For 6 crystals of three elements, we calculated the maximum atomic spin moment, density and mean nearest-neighbour distance with LDA in GPAW 26.7.0, and the results are collected below. The mean atomic mass is not a calculated result. It follows directly from the chemical formula.

| crystal | structure | mean atomic mass (u) | max. spin moment of an atom (μB) | density (g/cm³) | mean nearest-neighbour distance (Å) |
|---|---|---|---|---|---|
| TiClF3 | cubic perovskite | 28 | 0.0 | 3.9 | 2.112 |
| CrGaCo2 | Heusler | 60 | 1.4 | 9.1 | 2.425 |
| MnNiP | P-62m | 48 | 2.0 | 7.5 | 2.211 |
| FeCoNi2 | C2/m | 58 | 2.3 | 9.4 | 2.420 |
| MnCoSb | half-Heusler | 79 | 2.8 | 8.6 | 2.449 |
| Mn2AuPd | Heusler | 103 | 3.6 | 11.8 | 2.666 |

There is a general tendency here: where the density is higher, the mean atomic mass is usually higher as well. One exception is FeCoNi2 against MnCoSb: FeCoNi2 has the higher density (9.4 g/cm³ against 8.6 g/cm³), yet its mean atomic mass is lower, at 58 u compared with 79 u. MnCoSb is less dense than FeCoNi2 despite its heavier atoms. This is because each atom occupies more space: 15.1 Å³ against 10.2 Å³. Of all the entries, Mn2AuPd comes out with the highest density (11.8 g/cm³) and TiClF3 with the lowest density (3.9 g/cm³). The densities are from LDA, which usually gives slightly smaller volumes than measured and hence slightly higher densities.